**Crystals of space group Pm-3: calculated density, lattice parameter a and density of states near the Fermi level**

The density, lattice parameter a and density of states near the Fermi level of 15 crystals of space group Pm-3 were obtained from PBEsol calculations performed with GPAW and are collected in the table. The mean atomic mass is not a result of the calculations but follows directly from the chemical formula.

| crystal | density (g/cm³) | mean atomic mass (u) | a (Å) | DOS within 0.2 eV of the Fermi level (states/eV per atom) |
|---|---|---|---|---|
| Zr6ZnPd | 7.54 | 90 | 5.410 | 1.301 |
| Zr6ZnPt | 8.53 | 101 | 5.398 | 1.264 |
| Zr6ZnCu | 7.18 | 85 | 5.388 | 1.083 |
| Zr6ZnNi | 7.22 | 84 | 5.364 | 1.283 |
| Zr6ZnCo | 7.27 | 84 | 5.354 | 1.401 |
| Nb6InTl | 9.99 | 110 | 5.263 | 1.503 |
| Nb6InSn | 9.06 | 99 | 5.253 | 1.476 |
| Nb6AlPb | 9.23 | 99 | 5.222 | 1.390 |
| Nb6AlSn | 8.32 | 88 | 5.198 | 1.405 |
| Nb6AlAs | 8.21 | 82 | 5.108 | 1.222 |
| Nb6ZnNi | 8.74 | 85 | 5.060 | 1.395 |
| W7Mo | 18.07 | 173 | 5.027 | 0.326 |
| AlPtW6 | 17.89 | 166 | 4.973 | 0.423 |
| Ti6CuIr | 7.46 | 68 | 4.943 | 1.349 |
| Ti6ZnNi | 5.71 | 51 | 4.928 | 1.293 |

The extremes of the density are given by W7Mo with 18.07 g/cm³ at the upper end and by Ti6ZnNi with 5.71 g/cm³ at the lower end. Crystals with a higher mean atomic mass tend to have a higher density as well. A departure from this tendency is seen for Zr6ZnCu and Nb6AlAs. Although the mean atomic mass of Zr6ZnCu (85 u) is higher than that of Nb6AlAs (82 u), its density is lower, at 7.18 g/cm³ against 8.21 g/cm³. For Zr6ZnCu, the mean atomic mass is higher than for Nb6AlAs, yet the density is lower. This follows from the larger volume per atom of Zr6ZnCu, with 19.552 Å³ against 16.660 Å³. Since density equals mean atomic mass divided by volume per atom, the heavier mass is more than compensated.